Values of change in volume per atom and distance to the site's neighbours in point defects in crystals that contain chlorine

Using VASP and PBEsol, we obtained the change in volume per atom and distance to the site's neighbours of 11 point defects in crystals that contain chlorine, listed in the table that follows.

| crystal | crystal structure | defect | change in volume (%) | mean distance to neighbours (Å) |
|---|---|---|---|---|
| Cd2AsCl | R3m | 12.5% S, +2.4% biaxial strain in the (0001) plane | -0.6 | 2.6064 |
| Cs6BrCl5 | Cmmm | 20% Se | 1.9 | 3.6791 |
| Cs2NaAlCl6 | Fm-3m | Ag-doped, cell of 40 atoms | -0.9 | 2.7229 |
| BaPCl | Cc | 12.5% S, −3% biaxial strain in the (001) plane | -0.1 | 2.0902 |
| Mg4AsBr3Cl2 | P-62m | 12.5% Cu | -0.8 | 2.5447 |
| TlCl | Cmcm | 25% Pb, −0.5% biaxial strain in the (100) plane | -0.4 | 3.3286 |
| Cs2NaLaCl6 | Fm-3m | Sr-doped, cell of 40 atoms | 3.0 | 2.7670 |
| Cs2WCl6 | Fm-3m | S-doped, cell of 36 atoms | 0.4 | 2.1564 |
| CaClF | P4/nmm | Sr-doped, cell of 24 atoms | 2.1 | 2.4657 |
| GaCuPCl | I2_12_12_1 | 25% Zn | 4.1 | 2.2921 |
| Cu4I3Cl | P-42m | 16.7% S, −1% biaxial strain in the (001) plane | -3.9 | 2.1845 |

GaCuPCl with 25% Zn has the largest change in volume per atom in the table, at 4.1 %, and Cu4I3Cl with 16.7% S has the smallest change in volume per atom, at -3.9 %. We find no clear relation between the change in volume per atom and the distance to the site's neighbours in this table.